The table lists the formation energy and minimum optical phonon frequency of 8 crystals that contain oxygen, as calculated at the MACE-MPA-0 level with MACE.

| crystal | formation energy (eV/atom) | min. optical phonon at Γ (cm⁻¹) |
|---|---|---|
| LiInSi2O6 (Pmm2) | −2.326 | 133.40 |
| Ge2CSO (Cc) | −0.208 | 92.02 |
| Ga6O (R-3m) | −0.406 | 63.56 |
| CdO (R3m) | −1.142 | 34.01 |
| Y2Ti4O9 (R3) | −3.098 | −51.51 |
| Ba3SrHf2O8 (Amm2) | −3.297 | −79.28 |
| LaTiAl2O6 (Imm2) | −3.133 | −142.70 |
| Ba3HfTiO7 (I4mm) | −3.265 | −255.49 |

Where the formation energy is higher, the minimum optical phonon frequency is mostly higher too. Not every pair fits. For Ga6O the formation energy is −0.406 eV/atom and the minimum optical phonon frequency is 63.56 cm⁻¹. For LiInSi2O6 they are −2.326 eV/atom and 133.40 cm⁻¹. The minimum optical phonon frequency of Ga6O is lower, although its formation energy is higher. By convention, imaginary frequencies are listed in the table with a negative sign, and a structure for which they appear is not stable in this form.